## Calculated mean nearest-neighbour distance and effective hole mass for crystals of space group R3m

This table gives 6 crystals of space group R3m with their mean nearest-neighbour distance and effective hole mass, calculated in CP2K with LDA.

| crystal | mean nearest-neighbour distance (Å) | hole mass (mₑ) |
|---|---|---|
| AsPTe2Se | 2.7306 | 0.180 |
| MgHgS2 | 2.4664 | 0.213 |
| Al4Sb3As | 2.5628 | 0.218 |
| YSc2In2N5 | 2.2701 | 0.401 |
| CaZnSeS | 2.4242 | 0.490 |
| ScFeSb2O6 | 1.9670 | 1.229 |

A larger mean nearest-neighbour distance generally goes with a smaller effective hole mass here, though not in every case. One exception: the mean nearest-neighbour distance of Al4Sb3As is larger than that of MgHgS2, 2.5628 Å against 2.4664 Å, yet its effective hole mass, 0.218 mₑ, is larger than 0.213 mₑ.